For 9 films that contain nickel, the mean nearest-neighbour distance and density of states near the Fermi level were computed with PBE using CP2K, and the results are given in the table.

| crystal | crystal structure | film | mean nearest-neighbour distance (Å) | DOS within 0.2 eV of the Fermi level (states/eV per atom) |
|---|---|---|---|---|
| NiAuSn2(10-10) | P-3m1 | 10.9 Å | 2.643 | 0.6 |
| NiPtRu2(110) | P4mm | 5.7 Å | 2.570 | 1.3 |
| Ti2NiPt(100) | – | 9 Å, Ni at the surface | 2.564 | 1.3 |
| NiIrGe(001) | P4/nmm | 18.3 Å | 2.459 | 0.9 |
| NiRuGe2(100) | P2_1 | 14.3 Å | 2.443 | 0.5 |
| Ni4Si2GeSn(001) | – | 12 Å, Sn at the surface | 2.337 | 0.4 |
| Ni2IrRuSi4(010) | – | 12 Å, Ru at the surface | 2.320 | 0.4 |
| Co2NiSi6(001) | Immm | 11.2 Å | 2.313 | 0.5 |
| AlNi3Si2(001) | – | 8 Å, Al at the surface | 2.282 | 0.4 |

There is a general tendency for the mean nearest-neighbour distance to be larger when the density of states near the Fermi level is higher. Against this tendency, the mean nearest-neighbour distance of Ti2NiPt(100) is smaller than that of NiAuSn2(10-10), 2.564 Å as opposed to 2.643 Å, even though Ti2NiPt(100) has the higher density of states near the Fermi level of the two (1.3 states/eV per atom as opposed to 0.6 states/eV per atom).

The comparison of Co2NiSi6(001) with Ni4Si2GeSn(001) also runs against the tendency. With a density of states near the Fermi level of 0.5 states/eV per atom, compared with 0.4 states/eV per atom for Ni4Si2GeSn(001), Co2NiSi6(001) has the higher density of states near the Fermi level of the two, but its mean nearest-neighbour distance is smaller: 2.313 Å against 2.337 Å. At 2.643 Å, NiAuSn2(10-10) has the largest mean nearest-neighbour distance in the table, and AlNi3Si2(001), at 2.282 Å, has the smallest.